Table of density, volume per atom and density of states near the Fermi level for crystals of space group Pmm2

The following table gathers 11 crystals of space group Pmm2, together with their density, volume per atom and density of states near the Fermi level as calculated at the SCAN level in VASP.

| crystal | density (g/cm³) | volume per atom (Å³) | DOS within 0.2 eV of the Fermi level (states/eV per atom) |
|---|---|---|---|
| BaCaIN | 3.9 | 33.57 | 0.059 |
| InAg5Sn2 | 9.4 | 19.73 | 0.255 |
| AlGaSbN | 5.3 | 18.29 | 0.285 |
| HfMoSi2 | 8.7 | 15.79 | 0.414 |
| TaNbP2 | 8.9 | 15.71 | 0.169 |
| La2WMoN6 | 7.8 | 13.60 | 0.074 |
| W2SiC | 13.1 | 12.92 | 0.449 |
| HfNbW2C4 | 12.8 | 11.18 | 0.533 |
| TiNbW2C4 | 10.8 | 10.74 | 0.522 |
| NbVN2 | 7.3 | 9.83 | 0.110 |
| B4AsN3 | 4.4 | 7.59 | 0.014 |

- If you compare the density with the volume per atom, you will not find a consistent pattern in this table.
- Density is the mean atomic mass divided by the volume per atom. With the mass in u and the volume in Å³, multiplying the quotient by 1.6605 gives the density in g/cm³.
- The volume per atom is largest for BaCaIN, at 33.57 Å³, and smallest for B4AsN3, at 7.59 Å³.